**Table of crystals of space group P-4m2: elastic constant C11, shear modulus, elastic constant C12 and maximum zone-centre phonon frequency without LO shift**

The table lists the elastic constant C11, shear modulus, elastic constant C12 and maximum zone-centre phonon frequency without LO shift of 16 crystals of space group P-4m2. All values were calculated with PET-OMat-S+D3(BJ) in UPET.

```
crystal	C11 (GPa)	shear modulus (GPa)	C12 (GPa)	max. phonon at Γ, no LO shift (cm⁻¹)
ZnHgI4	37	6.91	3.18	196
CsRbMgSe2	35	9.68	24.67	253
Cd4TeS3	80	13.69	33.35	273
AlInBi2	66	16.93	19.68	276
InAlSb2	80	21.57	20.93	308
Ga3InSb4	86	25.23	21.31	218
Zn3CdO4	181	29.77	73.67	516
AlGaIn2As4	109	29.79	27.28	353
Zn2SeS	120	30.67	31.87	287
GaIn5P6	118	33.04	29.49	344
YScN2	193	36.62	81.54	579
Al3CuP2Se2	141	36.90	37.25	454
Al4AsP3	153	44.33	35.01	468
ZrTiCo2Sb2	255	82.19	111.28	273
ZrTiCo2As2	287	93.02	100.39	304
InBN2	370	109.07	75.28	884
```

Of all entries, the maximum zone-centre phonon frequency without LO shift of InBN2 is highest (884 cm⁻¹). That of ZnHgI4 is lowest (196 cm⁻¹). In most cases, a higher elastic constant C11 goes with a higher maximum zone-centre phonon frequency without LO shift. Exceptions may occur. One exception is ZrTiCo2Sb2 compared with AlGaIn2As4: ZrTiCo2Sb2 has the higher elastic constant C11 of the two (255 GPa against 109 GPa), yet its maximum zone-centre phonon frequency without LO shift is lower (273 cm⁻¹ against 353 cm⁻¹).